Formation energy, elastic constant C44, maximum zone-centre phonon frequency without LO shift and elastic constant C13 for a set of crystals of two elements

This table gives the formation energy, elastic constant C44, maximum zone-centre phonon frequency without LO shift and elastic constant C13 of 12 crystals of two elements, as obtained from MACE-MPA-0 calculations carried out in MACE 0.3.16.

```
crystal  structure  formation energy (eV/atom)  C44 (GPa)  max. phonon at Γ, no LO shift (cm⁻¹)  C13 (GPa)
SiGe11        P3m1                       0.005       38.2                                   345       38.0
MnFe5        P-3m1                       0.085       54.6                                   179      -26.6
Fe3Co2      I4/mmm                      -0.047      143.0                                   256      169.8
Ni3Pd4        R-3m                       0.057       59.0                                   261      111.5
Nb5C6     P6_3/mcm                      -0.143      115.7                                   616      185.6
PtRu7        P-6m2                       0.019      149.0                                   223      183.7
Co8Pt       I4/mmm                      -0.012      144.7                                   240      157.7
Co3Rh         R-3m                       0.078       92.8                                   236      107.8
Al3Co2       P-3m1                      -0.460       78.1                                   346       77.5
Si9Pb        I-4m2                       0.129       36.4                                   413       57.8
MoB2      I4_1/amd                      -0.306      150.0                                   769      174.8
NbPt     NiAs type                      -0.092       27.4                                   182      106.4
```

Looking down the table, one sees that the elastic constant C13 mostly follows the elastic constant C44: crystals with a higher elastic constant C44 usually have a higher elastic constant C13. The trend does not hold for MnFe5 and NbPt. Although MnFe5 has the higher elastic constant C44 of the two (54.6 GPa against 27.4 GPa), its elastic constant C13 is lower than that of NbPt (-26.6 GPa against 106.4 GPa).